Logged here are 9 crystals of space group R-3 that contain oxygen with their Young's modulus, Debye temperature and Poisson's ratio, computed at the PET-OMat-S level using UPET.

```
crystal,Young's modulus (GPa),elastic Debye temperature (K),Poisson's ratio
Ba2Zr2Ge3O12,114.00,384.70,0.32
Ca2LaFeO6,122.62,449.70,0.30
Na2WSnO6,165.16,468.22,0.30
CaMnO3,157.35,569.03,0.29
LaPb2BiO6,88.45,261.45,0.29
MgMnC2O6,133.46,614.35,0.27
Li2TaPO6,306.91,731.07,0.22
Li2TaSbO6,245.11,593.57,0.22
Li2TaAsO6,273.56,656.37,0.22
```

Of the crystals listed, Li2TaPO6 has the highest Young's modulus, at 306.91 GPa, whilst LaPb2BiO6 has the lowest, at 88.45 GPa. Young's modulus and Debye temperature broadly go together here: a higher Young's modulus usually comes with a higher Debye temperature. It does not hold for Na2WSnO6 against MgMnC2O6: Young's modulus 165.16 GPa against 133.46 GPa, but Debye temperature 468.22 K against 614.35 K, so the Debye temperature of Na2WSnO6 is lower. The Young's modulus drops steadily down the group in Li2TaPO6 306.91 GPa, Li2TaAsO6 273.56 GPa, Li2TaSbO6 245.11 GPa, the rest of the formula staying the same.